Hafnium vacancies compared by outward shift of the neighbours and maximum shift of a host atom

Values of outward shift of the neighbours and maximum shift of a host atom were computed with PET-OMat-S in UPET 0.3.1 for 13 hafnium vacancies. They are listed below.

| crystal | crystal structure | defect | mean outward shift of neighbours (Å) | max. shift of a host atom (Å) |
|---|---|---|---|---|
| HfCo2 | cubic Laves | Hf vacancy, cell of 23 atoms | −0.05 | 0.460 |
| ZrHf3O8 | P-42m | Hf vacancy (site 2 of 2), cell of 23 atoms | 0.11 | 0.331 |
| Hf5Ga3 | P6_3/mcm | Hf vacancy (8-fold site), cell of 31 atoms | −0.07 | 0.165 |
| ZrHfCN | R3m | Hf vacancy, cell of 27 atoms | 0.13 | 0.145 |
| ZrHf3CN3 | R3m | Hf vacancy (site 2 of 3), cell of 31 atoms | 0.10 | 0.115 |
| HfP | P6_3/mmc | Hf vacancy, cell of 31 atoms | −0.04 | 0.115 |
| ZrHf2TiN4 | R3m | Hf vacancy (site 1 of 2), cell of 31 atoms | 0.09 | 0.102 |
| HfTiN2 | P-6m2 | Hf vacancy, cell of 35 atoms | 0.09 | 0.095 |
| HfPdSi | Pnma | Hf vacancy, cell of 23 atoms | −0.02 | 0.092 |
| ZrHfN2 | P4/mmm | Hf vacancy, cell of 31 atoms | 0.08 | 0.085 |
| HfNiGe | I-4m2 | Hf vacancy, +2% biaxial strain in the (001) plane, cell of 23 atoms | −0.04 | 0.075 |
| HfW2 | cubic Laves | Hf vacancy, cell of 23 atoms | 0.00 | 0.026 |
| HfMo2 | cubic Laves | Hf vacancy, cell of 23 atoms | 0.00 | 0.018 |

No clear relation between the outward shift of the neighbours and the maximum shift of a host atom can be seen in this table. The maximum shift of a host atom is largest for the Hf vacancy in HfCo2 (0.460 Å) and smallest for the Hf vacancy in HfMo2 (0.018 Å).